Computed band gap and formation energy of crystals that contain oxygen

For 9 crystals that contain oxygen, the table gives the band gap and formation energy, as calculated with PBE in VASP.

| crystal | structure | band gap (eV) | formation energy (eV/atom) |
|---|---|---|---|
| Ba2RuSnO6 | Fm-3m | 0.0 | -1.908 |
| ZrTeO | P2_13 | 1.2 | -1.973 |
| AlGa4In3O12 | R3 | 1.8 | -1.826 |
| Rb3KHg2O4 | Amm2 | 2.0 | -1.048 |
| LiPbOF | P4/nmm | 2.3 | -1.681 |
| Al4Bi3AsO12 | R3m | 2.7 | -2.055 |
| Al3Ga3WO12 | R3 | 3.0 | -2.250 |
| BaCaHf2O6 | Imm2 | 4.1 | -3.355 |
| AlHO2 | Pnma | 5.6 | -2.303 |

In most cases, the crystal with the higher formation energy has the smaller band gap. This does not hold for Rb3KHg2O4 and Ba2RuSnO6. The formation energy of Rb3KHg2O4, -1.048 eV/atom, exceeds the -1.908 eV/atom of Ba2RuSnO6, but the band gap of Rb3KHg2O4 is larger: 2.0 eV against 0.0 eV. Likewise, LiPbOF has a higher formation energy than ZrTeO (-1.681 eV/atom compared with -1.973 eV/atom), whereas its band gap is larger (2.3 eV compared with 1.2 eV).